Calculated mean nearest-neighbour distances for crystals that contain oxygen

For 15 crystals that contain oxygen, the table gives the mean nearest-neighbour distances as calculated with PET-OMAD-S using UPET. No calculation is needed for the mean atomic mass, which the formula fixes.

| crystal | structure | mean atomic mass (u) | mean nearest-neighbour distance (Å) |
|---|---|---|---|
| BaHf2PbO6 | P4/mmm | 79.8 | 2.231 |
| OsO2 | rutile | 74.1 | 1.944 |
| Ba2LaTaO6 | C2/m | 69.1 | 2.168 |
| ZrHf3O8 | P-42m | 62.9 | 2.051 |
| MgHf2CdO6 | R3 | 59.0 | 2.052 |
| HfNbO4 | P-4m2 | 55.9 | 2.052 |
| WTeO6 | P2_1/c | 50.9 | 1.912 |
| Ba2ScNbO6 | P4/mmm | 50.9 | 2.165 |
| Zn2CdO3 | P3m1 | 48.5 | 1.991 |
| SnSiO4 | P2_1/c | 35.1 | 1.820 |
| SnSiO4 | Cmmm | 35.1 | 1.837 |
| GeO2 | C2/c | 34.9 | 1.738 |
| GeO2 | P6_422 | 34.9 | 1.737 |
| TiNbO4 | Imm2 | 34.1 | 1.892 |
| Na2TiMoO6 | R3 | 28.6 | 1.939 |

BaHf2PbO6 has the largest mean nearest-neighbour distance in the table (2.231 Å). The smallest belongs to GeO2 (P6_422) (1.737 Å). In most cases, a crystal with a higher mean atomic mass also has a larger mean nearest-neighbour distance. OsO2 runs against this: its mean atomic mass is higher than that of Ba2ScNbO6 (74.1 u against 50.9 u), yet its mean nearest-neighbour distance is smaller (1.944 Å against 2.165 Å).